Calculations with MACE-MPA-0 in MACE were carried out for 13 crystals that contain manganese. The table gives the resulting Young's modulus, minimum optical phonon frequency and transverse speed of sound.

| crystal | structure | Young's modulus (GPa) | min. optical phonon at Γ (cm⁻¹) | transverse speed of sound (km/s) |
|---|---|---|---|---|
| VMnC2 | P-6m2 | 259.92 | 196.57 | 3.94 |
| MnFe2Co3Ni6 | Pmm2 | 242.62 | 109.35 | 3.33 |
| VMn2Al | Heusler | 223.42 | 211.36 | 3.68 |
| MnNi2Pt | Pmmm | 211.80 | 106.08 | 2.62 |
| MnCd2SiO6 | Fm-3m | 184.20 | -279.99 | 3.26 |
| Mn2Ni3Pd3 | P-4m2 | 180.20 | 103.13 | 2.72 |
| Mn2FeCu4Pt | Pmm2 | 157.16 | 101.94 | 2.47 |
| ScVMnCo | P4mm | 132.88 | 94.29 | 2.79 |
| MnAlFeAu | F-43m | 116.81 | 141.90 | 2.08 |
| Mn2GaTlNi4 | R-3m | 104.44 | 83.53 | 2.01 |
| MnNiF6 | R-3 | 89.11 | 117.21 | 3.31 |
| Y2Mn2AlSb | Amm2 | 84.44 | 73.37 | 2.46 |
| K2MnPI | Ima2 | 16.33 | 36.47 | 1.44 |

In general, the Young's modulus is higher where the transverse speed of sound is higher, with some exceptions. One departure from the trend concerns MnNiF6 and MnNi2Pt. With a transverse speed of sound of 3.31 km/s, MnNiF6 lies above MnNi2Pt at 2.62 km/s, but its Young's modulus, 89.11 GPa, is lower than that of MnNi2Pt, 211.80 GPa. The comparison of Y2Mn2AlSb with Mn2GaTlNi4 gives a further counterexample. Here Y2Mn2AlSb has the higher transverse speed of sound (2.46 km/s versus 2.01 km/s), and its Young's modulus, at 84.44 GPa, is nevertheless lower than the value of 104.44 GPa for Mn2GaTlNi4. MnFe2Co3Ni6 and MnNiF6 differ little in transverse speed of sound, with 3.33 km/s and 3.31 km/s respectively, but considerably in Young's modulus, with 242.62 GPa and 89.11 GPa. Among the crystals in the table, 3 contain vanadium. Their mean Young's modulus is 205.41 GPa, while that of the rest is 138.71 GPa. Where the table lists a negative phonon frequency, the value should be read as imaginary. Such a frequency shows that the structure, in its present form, is not stable.